Computed density of states near the Fermi level, volume per atom and density for a set of crystals of space group Amm2

Calculated values of the density of states near the Fermi level, volume per atom and density are presented for 9 crystals of space group Amm2. The calculations were carried out with SIESTA 5.4.2 at the LDA level. The column for mean atomic mass is taken from the formula and is not a result of the calculations.

```
crystal    DOS within 0.2 eV of the Fermi level (states/eV per atom)  volume per atom (Å³)  mean atomic mass (u)  density (g/cm³)
Cu3Au3Sn2                                                        0.3                  16.0                   127            13.22
Ta3CN2                                                           0.2                  11.3                    97            14.33
TiTaSi4                                                          0.4                  14.0                    57             6.76
HfTiSi4                                                          0.2                  14.6                    56             6.41
Nb3CN2                                                           0.3                  11.4                    53             7.75
Al3NiCuRu                                                        0.4                  12.3                    51             6.85
TiNbSi4                                                          0.4                  14.0                    42             4.99
PdB3P3                                                           0.2                  15.7                    33             3.49
V3CN2                                                            0.3                   9.1                    32             5.86
```

In broad terms, the mean atomic mass tends to be higher where the density is higher. Nb3CN2 and TiTaSi4 run counter to this tendency. The density of Nb3CN2 (7.75 g/cm³) exceeds that of TiTaSi4 (6.76 g/cm³), whereas the mean atomic mass of Nb3CN2 (53 u) is lower than that of TiTaSi4 (57 u). Although its atoms are heavier, TiTaSi4 is the less dense of the two because they occupy more space, with a volume per atom of 14.0 Å³ against 11.4 Å³ for Nb3CN2. Along the series V3CN2 5.86 g/cm³, Nb3CN2 7.75 g/cm³, Ta3CN2 14.33 g/cm³, in which a single element is replaced by the one below it in its group, the density increases at every step.